Using UPET and the PET-OMat-S method, we computed the formation energy and density for 12 crystals of four elements, and the table gathers them in one place.

| crystal | structure | formation energy (eV/atom) | density (g/cm³) |
|---|---|---|---|
| Mg2Cd2HgSe5 | P3m1 | -0.7849 | 4.99 |
| AlIn3PN3 | Pm | -0.1456 | 5.51 |
| GaInSbP | C2/m | 0.1263 | 6.22 |
| ZnCd2TeSe2 | Immm | -0.3594 | 6.67 |
| Cr2Co2SiGe | P-6m2 | -0.2168 | 7.55 |
| CrMoCN | P3m1 | -0.2427 | 7.70 |
| SrLaPd4As4 | C2/m | -0.8356 | 7.83 |
| Pd7PtSi4Ge4 | Pm | -0.4972 | 8.77 |
| In4Ni6AuPd | Pmm2 | -0.0687 | 9.13 |
| TiTaNb2Co8 | R3m | -0.2134 | 9.78 |
| NiCuAu2Sn2 | Immm | -0.1233 | 11.44 |
| HfRuWN3 | I4mm | -0.3859 | 12.80 |

No crystal here exceeds HfRuWN3 in density, which reaches 12.80 g/cm³, and none falls below Mg2Cd2HgSe5, at 4.99 g/cm³. Knowing the density of a crystal here tells us little about its formation energy. Although CrMoCN and SrLaPd4As4 share almost the same density, 7.70 g/cm³ and 7.83 g/cm³, the formation energy of CrMoCN is -0.2427 eV/atom and that of SrLaPd4As4 is -0.8356 eV/atom. Calculations of this kind do not show whether all of these crystals can actually be made, and some of them exist only on paper.